None of the numbers below were measured. The band gaps of these 6 crystals that contain scandium were calculated with HSE06 in VASP 6.6.1. The structures themselves were not relaxed in these calculations. That step had been done earlier with PBEsol. The mean atomic mass is not a calculated result. It follows directly from each crystal's formula.

```
crystal           band gap (eV)  mean atomic mass (u)
ScAl2N3 (I-4m2)             3.7                 23.49
YScAl4N6 (Pm)               2.5                 27.15
Sc2CF2 (P-3m1)              1.8                 27.98
YSc4Al2InN8 (Pm)            1.8                 34.35
YSc2InN4 (P2/m)             1.9                 43.71
Y6ScAlN8 (P2/m)             1.1                 44.84
```

No crystal in the table exceeds the band gap of ScAl2N3, at 3.7 eV, and none falls below that of Y6ScAlN8, at 1.1 eV. Look down the table and a trend appears: crystals whose mean atomic mass is higher usually have a band gap that is smaller. The trend does not hold for YSc2InN4 and Sc2CF2. With 43.71 u against 27.98 u, YSc2InN4 is the one whose mean atomic mass is higher, but its band gap is larger (1.9 eV against 1.8 eV).